Computed formation energy and minimum direct gap of crystals that contain magnesium

We calculated formation energy and minimum direct gap for 10 crystals that contain magnesium. The method was PBEsol and the program was Quantum ESPRESSO 7.5. The results are collected in the table below. The mean atomic mass follows from the formula alone. No calculation of the crystal is needed for it.

| crystal | structure | formation energy (eV/atom) | mean atomic mass (u) | minimum direct gap (eV) |
|---|---|---|---|---|
| MgCd2Te3 | P3m1 | -0.5170 | 105.3 | 1.0 |
| MgCd2Te3 | I-4m2 | -0.5156 | 105.3 | 1.1 |
| MgSiSb2 | Pna2_1 | -0.0155 | 74.0 | 1.0 |
| Mg4Te3Se | P-4m2 | -0.9071 | 69.9 | 2.1 |
| Mg5TeSe4 | I-4m2 | -1.1224 | 56.5 | 2.0 |
| MgCdO2 | Pmmn | -1.8634 | 42.2 | 1.6 |
| Rb2BaMgP2O8 | P-3m1 | -2.6026 | 37.3 | 5.4 |
| Mg5Zn2O7 | Immm | -2.3839 | 26.0 | 2.8 |
| Mg4ZnO5 | Immm | -2.5046 | 24.3 | 3.5 |
| Mg3ReH7 | P6_3/mmc | -0.2976 | 24.2 | 2.6 |

Most crystals with a higher formation energy have a smaller minimum direct gap. This is a tendency, not a strict rule. Not every pair fits. Compare Mg3ReH7 (formation energy -0.2976 eV/atom, minimum direct gap 2.6 eV) with MgCdO2 (formation energy -1.8634 eV/atom, minimum direct gap 1.6 eV). The formation energy is higher for Mg3ReH7, and yet the minimum direct gap is larger. The formation energy is highest for MgSiSb2 (-0.0155 eV/atom) and lowest for Rb2BaMgP2O8 (-2.6026 eV/atom).